Fermi velocity and density of states near the Fermi level for a set of crystals of space group P3m1

Here we consider 11 crystals of space group P3m1 and report their Fermi velocity and density of states near the Fermi level, which were calculated at the PBEsol level with VASP. Note that the mean atomic mass is determined by the composition, not by the calculations.

<table>
<tr><th>crystal</th><th>mean Fermi velocity (×10⁵ m/s)</th><th>DOS within 0.2 eV of the Fermi level (states/eV per atom)</th><th>mean atomic mass (u)</th></tr>
<tr><td>EuSiCO</td><td>1.549</td><td>0.948</td><td>52.0</td></tr>
<tr><td>GaCuSeS</td><td>2.439</td><td>0.248</td><td>61.1</td></tr>
<tr><td>TiMoN2</td><td>2.492</td><td>0.415</td><td>43.0</td></tr>
<tr><td>MnCoNi</td><td>2.561</td><td>1.537</td><td>57.5</td></tr>
<tr><td>AlCoIr2</td><td>2.693</td><td>1.121</td><td>117.6</td></tr>
<tr><td>CrNiTeS</td><td>3.053</td><td>0.584</td><td>67.6</td></tr>
<tr><td>MgSiSb2</td><td>3.581</td><td>0.443</td><td>74.0</td></tr>
<tr><td>FeNiPt2</td><td>3.597</td><td>0.956</td><td>126.2</td></tr>
<tr><td>InAuPd2</td><td>5.285</td><td>0.530</td><td>131.2</td></tr>
<tr><td>Hg2SbI</td><td>6.835</td><td>0.381</td><td>162.5</td></tr>
<tr><td>AlBSbP</td><td>8.753</td><td>0.347</td><td>47.6</td></tr>
</table>

Knowing the Fermi velocity of a crystal in this set says little about its density of states near the Fermi level.